**Calculated band gaps for crystals of space group R3 that contain germanium**

Using GPAW with PBE, we computed the band gaps of 9 crystals of space group R3 that contain germanium. The table gives the values. Structure relaxation had been done in advance, with LDA. Unlike the other columns, the mean atomic mass followed directly from the formula.

| crystal | mean atomic mass (u) | band gap (eV) |
|---|---|---|
| CoGeBi2O6 | 64.6 | 0.0 |
| Cd2GeSnO6 | 51.2 | 1.5 |
| Mg2TiGeO6 | 26.5 | 3.4 |
| Si3Ge3N8 | 29.6 | 3.3 |
| Zn2GeSnO6 | 41.8 | 2.0 |
| Ir4Si3Ge | 115.7 | 0.0 |
| Co4Si3Ge | 49.1 | 0.0 |
| Mg2HfGeO6 | 39.6 | 4.3 |
| Sc2TiGeO6 | 30.6 | 1.7 |

On the whole, the band gap tended to be smaller where the mean atomic mass was higher. An exception to this was found in Mg2HfGeO6 compared with Si3Ge3N8: 39.6 u against 29.6 u for the mean atomic mass, which is higher for Mg2HfGeO6, but 4.3 eV against 3.3 eV for the band gap, which is larger for Mg2HfGeO6.